We calculated the band gaps of 10 crystals with the cubic perovskite structure that contain oxygen with r2SCAN+rVV10, running the calculations in VASP. The table gathers the results. The structures used here were relaxed beforehand with PBE, another method. One column needs no calculation at all: the mean atomic mass comes straight from the formula.

| crystal | mean atomic mass (u) | band gap (eV) |
|---|---|---|
| SrRuO3 | 47 | 0.00 |
| YAlO3 | 33 | 3.35 |
| SrZrO3 | 45 | 3.82 |
| EuTiO3 | 50 | 0.00 |
| CdTiO3 | 42 | 0.47 |
| LaTiO3 | 47 | 0.00 |
| BaTiO3 | 47 | 2.05 |
| LaAlO3 | 43 | 3.94 |
| SrTiO3 | 37 | 2.18 |
| LaFeO3 | 49 | 0.00 |

A crystal with a larger band gap will, more often than not, have a lower mean atomic mass. Not every pair follows this rule. SrZrO3 has a larger band gap than CdTiO3 (3.82 eV against 0.47 eV), yet its mean atomic mass is higher: 45 u against 42 u. A second case worth looking at involves LaAlO3 and YAlO3. Here LaAlO3 has the larger band gap, with 3.94 eV against 3.35 eV for YAlO3. Its mean atomic mass, however, is higher, at 43 u compared with 33 u for YAlO3.